Calculated ionisation energy, band gap, electron affinity and surface energy of films that contain bromine

For 14 films that contain bromine, ionisation energy, band gap, electron affinity and surface energy were calculated with GPAW 26.7.0 at the r2SCAN level, and the results are collected below.

```
crystal           crystal structure    film  ionisation energy (eV)  band gap (eV)  electron affinity (eV)  surface energy (J/m²)
CaBrCl(110)                    P2/m  10.6 Å                   7.152            5.2                   2.001                  0.319
Cs2SnBr6(111)                 Fm-3m  18.7 Å                   6.552            2.0                   4.598                  0.079
KSn2AsBr2(11-20)              P-6m2   8.3 Å                   4.292            0.8                   3.463                  0.220
Na3BrCl2(110)                I4/mmm  11.4 Å                   6.842            5.5                   1.309                  0.169
SrHBr(100)                   P4/nmm  12.5 Å                   5.461            4.4                   1.110                  0.502
RbBrO3(11-20)                   R3m   6.1 Å                   6.883            5.0                   1.920                  0.214
BaBr2(001)                     Pnma  14.8 Å                   6.593            5.0                   1.588                  0.251
CsGeBr2Cl(010)                   Cm  12.0 Å                   5.989            3.0                   3.018                  0.092
Cs3BrCl2(10-10)               P-3m1   8.6 Å                   5.368            4.2                   1.179                  0.285
K2PtBr6(111)                  Fm-3m  12.2 Å                   6.539            1.6                   4.981                  0.082
MgInBr3(001)                   Pnma  15.1 Å                   5.903            2.3                   3.623                  0.074
CuBr(110)               zinc blende   6.1 Å                   5.414            1.4                   4.044                  0.027
CsCdBr3(10-10)             P6_3/mmc  19.8 Å                   6.078            3.7                   2.421                  0.096
H4BrN(110)                    P-43m   8.4 Å                   5.802            4.3                   1.462                  0.206
```

In general, the electron affinity is smaller where the band gap is larger, with some exceptions. Against this trend, CaBrCl(110) has a larger band gap than Cs3BrCl2(10-10) (5.2 eV and 4.2 eV), but its electron affinity of 2.001 eV is larger than the 1.179 eV of Cs3BrCl2(10-10). Among these crystals, Na3BrCl2(110) has the largest band gap (5.5 eV) and KSn2AsBr2(11-20) the smallest (0.8 eV). The 4 crystals that contain chlorine have a mean band gap of 4.5 eV, and the others one of 3.0 eV.